# Calculated defect formation energy, maximum gap near the Fermi level and maximum atomic spin moment for point defects in crystals that contain zirconium

Here we give calculated defect formation energy, maximum gap near the Fermi level and maximum atomic spin moment for 6 point defects in crystals that contain zirconium. All values come from PBEsol runs in VASP 6.6.1.

```
crystal	crystal structure	defect	defect formation energy (eV)	max. gap near the Fermi level (eV)	max. spin moment of an atom (μB)
ZrMnF6	Fm-3m	H interstitial, cell of 33 atoms	2.308	2.37	4.57
ZrO2	Pca2_1	Zr vacancy, cell of 23 atoms	5.597	3.47	0.60
ZrHf3O8	P-4m2	Hf vacancy (site 2 of 2), cell of 47 atoms	16.769	3.58	0.52
Ba2ZrHfO6	P4/mmm	F interstitial, cell of 31 atoms	-0.225	2.87	0.45
SrSc2ZrO6	Pmc2_1	Sc interstitial, cell of 41 atoms	5.444	3.27	0.36
Zr3Si3N8	R3	N vacancy (next to 2 Si), cell of 27 atoms	3.744	0.73	0.09
```

Of all entries, the Hf vacancy in ZrHf3O8 has the largest maximum gap near the Fermi level, at 3.58 eV, and the N vacancy in Zr3Si3N8 the smallest, at 0.73 eV. As the defect formation energy rises, the maximum gap near the Fermi level mostly rises too, though not in every case. Compare the N vacancy in Zr3Si3N8 and the F interstitial in Ba2ZrHfO6: the N vacancy in Zr3Si3N8 has the higher defect formation energy, 3.744 eV against -0.225 eV, yet its maximum gap near the Fermi level of 0.73 eV is smaller than the 2.87 eV found for the F interstitial in Ba2ZrHfO6.

For the defect energies, atoms are exchanged with the pure elements, and every defect is neutral.